This table lists distance to the site's neighbours and change in volume per atom for 12 point defects in crystals that contain oxygen, all calculated with PET-MAD-S 1.6 in UPET.

| crystal | crystal structure | defect | mean distance to neighbours (Å) | change in volume (%) |
|---|---|---|---|---|
| Ba2PbO4 | I4/mmm | 12.5% Cl | 2.72 | 15.4 |
| MgAl2O4 | Cmcm | 2.5% S | 2.20 | 2.9 |
| Cd5HgO6 | C2/m | Au-doped, cell of 36 atoms | 2.28 | 1.4 |
| MgZnO2 | P3m1 | 5.56% F | 2.16 | 1.0 |
| AlBiO3 | R3c | 25% Sb | 2.37 | 0.9 |
| Os3Sn15O14 | Cm | F-doped, cell of 32 atoms | 2.26 | 0.8 |
| ZrTiO4 | I-4m2 | 11.1% Pd | 2.02 | 0.4 |
| ZrSiO4 | I4_1/amd | 25% Sc | 2.22 | 0.1 |
| IrO2 | rutile | Ti-doped, cell of 24 atoms | 1.96 | 0.0 |
| BaSnO3 | cubic perovskite | Sb-doped, cell of 40 atoms | 2.00 | 0.0 |
| Mg3Zn5O8 | Pm | 10% Ga | 1.88 | −0.1 |
| Cu2O | Pn-3m | 6.25% N | 1.80 | −0.2 |

Of all the crystals listed, Ba2PbO4 with 12.5% Cl comes out with the largest distance to the site's neighbours, 2.72 Å, while Cu2O with 6.25% N has the smallest, 1.80 Å. Roughly speaking, crystals with a larger change in volume per atom tend to have a larger distance to the site's neighbours too.

MgAl2O4 with 2.5% S and AlBiO3 with 25% Sb don't follow the trend. The change in volume per atom of MgAl2O4 with 2.5% S is 2.9 %, that of AlBiO3 with 25% Sb 0.9 %, yet MgAl2O4 with 2.5% S has the smaller distance to the site's neighbours: 2.20 Å against 2.37 Å. MgZnO2 with 5.56% F and F-doped Os3Sn15O14 don't follow it either: MgZnO2 with 5.56% F has the larger change in volume per atom, 1.0 % to 0.8 % for F-doped Os3Sn15O14, but a distance to the site's neighbours of 2.16 Å, which is smaller than the 2.26 Å of F-doped Os3Sn15O14.